Here you find 10 point defects in crystals that contain silver. For each of them, the maximum shift of a host atom and maximum gap near the Fermi level were calculated with r2SCAN in VASP 6.6.1, and the table shows the results.

```
crystal       crystal structure                                      defect  max. shift of a host atom (Å)  max. gap near the Fermi level (eV)
AgBr                  rock salt           Cu interstitial, cell of 33 atoms                           0.21                                 1.0
Na4Ag4Te2SeS               I4mm                Te vacancy, cell of 23 atoms                           0.34                                 0.9
AlGaAg2Te4                  I-4  Ag vacancy (site 2 of 2), cell of 31 atoms                           0.20                                 1.3
TlAgGeF6                  F-43m         Ge-on-Ag antisite, cell of 36 atoms                           0.08                                 3.4
AgHF2                      R-3m                 H vacancy, cell of 31 atoms                           0.48                                 1.8
Cu3AgO2                    R-3m         Ag-on-Cu antisite, cell of 24 atoms                           0.23                                 0.9
La3AgSiS7                  P6_3           Ar interstitial, cell of 25 atoms                           0.90                                 2.3
Cs2AgBiF6                 Fm-3m                Cs vacancy, cell of 29 atoms                           0.16                                 3.4
AgCNO                       R3m           Li interstitial, cell of 33 atoms                           3.37                                 1.2
Cu7AgO4                    R-3m  Cu vacancy (site 2 of 3), cell of 23 atoms                           0.14                                 0.9
```

If you sort the crystals by maximum gap near the Fermi level, the maximum shift of a host atom column shows no clear pattern. If you split the table into the 3 crystals that contain fluorine and the rest, the mean maximum gap near the Fermi level is 2.9 eV for the first group and 1.2 eV for the second.